The following table holds calculated band gap and volume per atom for 8 crystals of space group Pm-3m. ABINIT 10.8.3 was used with PBE for all of them.

| crystal | band gap (eV) | volume per atom (Å³) |
|---|---|---|
| Mg3AsH3 | 1.862 | 17.189 |
| YAl3N4 | 1.397 | 10.567 |
| Mg3SbH3 | 1.347 | 20.665 |
| Mg3BiH3 | 0.988 | 21.742 |
| Te | 0.000 | 32.702 |
| Ge | 0.000 | 19.927 |
| Mn3InC | 0.000 | 12.269 |
| Mn3AlC | 0.000 | 11.000 |

In Mg3AsH3 1.862 eV, Mg3SbH3 1.347 eV, Mg3BiH3 0.988 eV, one element moves down its group. The band gap decreases every time. Compare the volume per atom with the band gap. No clear pattern appears. Group the crystals by whether they contain hydrogen. There are 3 that do, with a mean band gap of 1.399 eV. The others have a mean band gap of 0.279 eV.

Expect PBE to give slightly large volumes. The densities then turn out slightly too low.